The 14 films that contain phosphorus in the table come with their ionisation energy and band gap. These are PBE+D3(BJ) results from GPAW. Before these calculations, all structures had been relaxed with PBEsol.

```
crystal	crystal structure	film	ionisation energy (eV)	band gap (eV)
GaP(110)	zinc blende	11.6 Å	5.282	1.180
AlGa2As2P(11-20)	P3m1	4.0 Å	5.458	1.776
Ga2InAs2P(100)	I-4m2	4.0 Å	4.865	1.256
Al5AsP4(100)	I-4	8.7 Å	5.241	0.580
NaPF6(001)	Fm-3m	11.7 Å	9.334	7.122
AlP(110)	zinc blende	17.4 Å	5.723	1.142
InBP2(11-20)	R3m	7.3 Å	4.990	0.573
AlInP2(11-20)	R3m	8.0 Å	5.454	1.473
BiP(11-20)	R3m	10.2 Å	4.324	0.331
In3As2P(11-20)	P3m1	4.2 Å	5.068	1.676
Al4AsP3(010)	Cm	3.9 Å	5.923	2.150
AlGaSbP(11-20)	P3m1	8.2 Å	5.052	1.234
AlInAsP(11-20)	R3m	12.2 Å	5.015	1.053
GaAlP2(11-20)	P3m1	7.7 Å	5.630	1.841
```

The highest ionisation energy in the table belongs to NaPF6(001), at 9.334 eV. The lowest belongs to BiP(11-20), at 4.324 eV. Where the band gap is larger, the ionisation energy is usually higher too. Ga2InAs2P(100) and Al5AsP4(100) go against this tendency. Ga2InAs2P(100) has the larger band gap (1.256 eV against 0.580 eV), but its ionisation energy is lower (4.865 eV against 5.241 eV). Likewise, In3As2P(11-20) and AlP(110) do not follow the tendency. The band gap is larger for In3As2P(11-20) (1.676 eV) than for AlP(110) (1.142 eV). The ionisation energy of In3As2P(11-20) is nonetheless lower (5.068 eV vs. 5.723 eV).